This record gives calculated band gaps for 10 crystals of space group P4mm. The calculations were run in SIESTA with PBEsol+U. The structures were not relaxed in these runs. They had been relaxed earlier with PBEsol. Unlike the other columns, the mean atomic mass came directly from the composition.

```
crystal	mean atomic mass (u)	band gap (eV)
TiGe2SnO6	40.78	1.028
Sr2ZrTiO6	41.03	2.724
BaSrTiSnO6	48.75	2.189
Ba3ZrTi2O9	49.53	2.076
SrZrTiPbO6	52.99	2.171
Ba3HfTi2O9	55.35	2.045
SrTiSnPbO6	55.74	2.088
Ba2HfTiO6	59.70	2.709
TiSnPb2O6	67.70	1.797
HfSnPb2O6	80.76	2.281
```

- The mean atomic mass did not follow the band gap in any evident way.
- The band gap of Sr2ZrTiO6 (2.724 eV) was close to that of Ba2HfTiO6 (2.709 eV), while the mean atomic mass differed markedly, at 41.03 u and 59.70 u.
- A mean band gap of 1.877 eV was found for the 5 crystals that contain tin, compared with 2.345 eV for the remainder.
- The band gap ranged from 1.028 eV for TiGe2SnO6 to 2.724 eV for Sr2ZrTiO6.